## Calculated values: formation energy and volume per atom of crystals that contain yttrium

The table below lists formation energy and volume per atom for 7 crystals that contain yttrium, calculated with MACE-MPA-0 in MACE 0.3.16. The average atomic mass column is taken from the chemical formula, not computed. Keep in mind that a calculation like this says nothing about whether each crystal can actually be made, and some are purely hypothetical.

| crystal | structure | mean atomic mass (u) | formation energy (eV/atom) | volume per atom (Å³) |
|---|---|---|---|---|
| YFeNi3Cu | P-6m2 | 64.06 | −0.2330 | 14.244 |
| YScC3N6 | Cm | 23.09 | −0.8056 | 12.224 |
| YSc2AlN4 | P2/m | 32.73 | −1.5540 | 11.635 |
| Lu2Y2S5O | C2 | 70.41 | −2.2762 | 22.505 |
| YAgO2 | P6_3/mmc | 57.19 | −2.4019 | 17.183 |
| LaYSc2O6 | P4/mmm | 41.37 | −3.3517 | 13.243 |
| Y2ScAlO6 | I4/m | 34.57 | −3.4468 | 11.507 |

Volume per atom ranges from 11.507 Å³ for Y2ScAlO6 to 22.505 Å³ for Lu2Y2S5O. There is a positive tendency between volume per atom and mean atomic mass. Where the volume per atom is larger, the mean atomic mass is mostly higher too.

YScC3N6 and Y2ScAlO6 do not fit the tendency. The volume per atom of YScC3N6 is larger (12.224 Å³ against 11.507 Å³), while its mean atomic mass is lower (23.09 u against 34.57 u). 4 of the crystals contain scandium. Their mean volume per atom is 12.152 Å³, compared with 17.977 Å³ for the rest.